### Values of volume per atom and shortest interatomic distance in elemental crystals

What follows is a table of volume per atom and shortest interatomic distance for 8 elemental crystals, computed with PBEsol in the unnamed code.

```json
[
  {"crystal": "Be", "structure": "bcc", "volume per atom (Å³)": 7.7, "shortest distance (Å)": 2.16},
  {"crystal": "Re", "structure": "R-3m", "volume per atom (Å³)": 14.6, "shortest distance (Å)": 2.73},
  {"crystal": "Mo", "structure": "Pm-3m", "volume per atom (Å³)": 17.0, "shortest distance (Å)": 2.57},
  {"crystal": "Ag", "structure": "Pm-3m", "volume per atom (Å³)": 19.4, "shortest distance (Å)": 2.69},
  {"crystal": "Mg", "structure": "bcc", "volume per atom (Å³)": 22.5, "shortest distance (Å)": 3.08},
  {"crystal": "Y", "structure": "R-3m", "volume per atom (Å³)": 31.1, "shortest distance (Å)": 3.48},
  {"crystal": "Bi", "structure": "Imma", "volume per atom (Å³)": 32.4, "shortest distance (Å)": 3.23},
  {"crystal": "Sb", "structure": "I4_132", "volume per atom (Å³)": 63.6, "shortest distance (Å)": 2.82}
]
```

- The volume per atom ranges from 7.7 Å³ for Be up to 63.6 Å³ for Sb.
- As a rough guide, the crystals whose volume per atom is larger are mostly also the ones whose shortest interatomic distance is larger.
- An example that does not fit is Sb, whose volume per atom of 63.6 Å³ is larger than the 31.1 Å³ of Y, while its shortest interatomic distance, at 2.82 Å, is smaller than the 3.48 Å of Y.